Below you'll find the Young's modulus, mean nearest-neighbour distance and maximum zone-centre phonon frequency without LO shift of 14 crystals of four elements. Everything was calculated in UPET 0.3.1 at the PET-OMat-S level.

| crystal | structure | Young's modulus (GPa) | mean nearest-neighbour distance (Å) | max. phonon at Γ, no LO shift (cm⁻¹) |
|---|---|---|---|---|
| HfSi5SnC5 | P3m1 | 288.9 | 1.97 | 957 |
| Co3NiSi3Ge | R3 | 232.6 | 2.33 | 405 |
| Ti2V2PdSi3 | Pmmm | 163.3 | 2.58 | 390 |
| Y3Ti3Al2C2 | P4mm | 150.9 | 2.36 | 683 |
| Ti2CdSiO6 | P-3m1 | 105.6 | 1.97 | 745 |
| TaSi2Ge2C | Imm2 | 96.3 | 2.18 | 772 |
| Al2In5As3P4 | R3m | 78.5 | 2.54 | 367 |
| InNi2BiSb2 | R3m | 53.3 | 2.70 | 172 |
| Mg7CdTe2S6 | P3m1 | 43.2 | 2.51 | 381 |
| LiNiAgTe2 | C2/m | 30.4 | 2.68 | 446 |
| AlInAuAs3 | Cm | 23.9 | 2.53 | 317 |
| LaZn2SnAs | P4/nmm | 21.4 | 2.76 | 201 |
| BiSb3Te5Se | Cm | 17.4 | 3.00 | 163 |
| KSnAsCl2 | P-6m2 | 16.1 | 2.80 | 211 |

Mean nearest-neighbour distance and Young's modulus mostly pull in opposite directions in this table. One exception is Ti2V2PdSi3 against TaSi2Ge2C: Ti2V2PdSi3 has the larger mean nearest-neighbour distance (2.58 Å versus 2.18 Å), but its Young's modulus is higher, 163.3 GPa versus 96.3 GPa. HfSi5SnC5 has the highest Young's modulus here, 288.9 GPa. At the other end is KSnAsCl2, with 16.1 GPa.